The following table gives calculated band gaps for 10 crystals that contain tin. The calculations used LDA and were carried out with PySCF. Structural relaxation was carried out separately, with PBE+D3(BJ), before the properties were computed. The column of mean atomic mass is computed from composition, not from the calculations.

```
crystal             mean atomic mass (u)  band gap (eV)
MoSnTe2Se2 (P-6m2)                104.63          0.000
VSn2Te3Se3 (P3m1)                 100.90          0.000
Sn2TeSe3 (P3m1)                   100.32          0.000
SnSe2 (P6_3mc)                     92.22          0.000
PtSnSe2S2 (Pm)                     89.31          0.174
Sn3Se4S2 (P-3m1)                   81.79          0.403
GeSn3Se3S5 (Pm)                    68.83          0.367
Sn2SeS3 (P2/m)                     68.76          0.703
NbSnS4 (P2/m)                      56.64          0.000
ZrSnS4 (P3m1)                      56.36          0.748
```

A similar mean atomic mass does not imply a similar band gap: GeSn3Se3S5 (68.83 u, 0.367 eV) and Sn2SeS3 (68.76 u, 0.703 eV) are an example. In general, a higher mean atomic mass is accompanied by a smaller band gap, with some exceptions. The tendency does not hold for PtSnSe2S2 and NbSnS4. Although the mean atomic mass of PtSnSe2S2 is higher (89.31 u compared with 56.64 u), its band gap, 0.174 eV, is larger than that of NbSnS4, 0.000 eV. The mean band gap is 0.399 eV for the 6 crystals that contain sulfur and 0.000 eV for the rest of the table.